## Computed longitudinal speed of sound and band gap for crystals of space group C2/m that contain cadmium

Each row is one of 8 crystals of space group C2/m that contain cadmium, and the columns give its longitudinal speed of sound and band gap as calculated with PBEsol using VASP.

```
crystal     longitudinal speed of sound (km/s)  band gap (eV)
Mg2CdC3N6                                  6.4          2.847
VInCd2O6                                   6.2          1.154
Ca2CdC3N6                                  5.9          2.931
MgCd2C3N6                                  5.7          2.426
CaCd2C3N6                                  5.5          2.628
Mg2ZnCdSe4                                 4.6          0.433
CdPbS2                                     3.9          0.523
In2Cd                                      2.5          0.000
```

As a rule, the larger the band gap, the higher the longitudinal speed of sound, though not without exceptions. One pair that goes against it is CaCd2C3N6 (band gap 2.628 eV, longitudinal speed of sound 5.5 km/s) and VInCd2O6 (band gap 1.154 eV, longitudinal speed of sound 6.2 km/s). CaCd2C3N6 has the larger band gap, yet its longitudinal speed of sound is lower. Averaged over the 4 crystals that contain carbon, the band gap is 2.708 eV. The remaining crystals average 0.527 eV.